In this exercise we work with 9 crystals that contain arsenic, whose density of states near the Fermi level and density were computed at the PBEsol level in SIESTA 5.4.2. Keep in mind that the mean atomic mass follows from the formula alone.

| crystal | mean atomic mass (u) | DOS within 0.2 eV of the Fermi level (states/eV per atom) | density (g/cm³) |
|---|---|---|---|
| Li2Fe2AsP (P4mm) | 38.58 | 0.572 | 4.7 |
| PdAs2O6 (P-31m) | 39.14 | 0.437 | 6.1 |
| RuAsO3 (R3m) | 44.80 | 0.611 | 5.8 |
| Ca3NbAs2C (P-6m2) | 53.57 | 0.577 | 4.0 |
| ZnGeAsN (P3m1) | 56.73 | 0.515 | 5.6 |
| In3As2N (P3m1) | 84.72 | 0.131 | 5.8 |
| AsTe2 (CdI2 type) | 110.04 | 0.598 | 6.6 |
| TaAs2 (I4/mmm) | 110.26 | 0.441 | 11.1 |
| Tl4As3 (R-3m) | 148.90 | 0.557 | 9.5 |

As a rule, though not without exceptions, a higher density goes together with a higher mean atomic mass in this table. PdAs2O6 runs against this trend. Its density is higher than that of ZnGeAsN (6.1 g/cm³ against 5.6 g/cm³), yet its mean atomic mass is lower (39.14 u against 56.73 u). Although its atoms are heavier, ZnGeAsN is the less dense of the two. The reason is that they take up more room: the volume per atom is 16.825 Å³ for ZnGeAsN against 10.655 Å³ for PdAs2O6, and density is the mean atomic mass divided by the volume per atom. Reading down the column, TaAs2 has the highest density, 11.1 g/cm³, and Ca3NbAs2C the lowest, 4.0 g/cm³.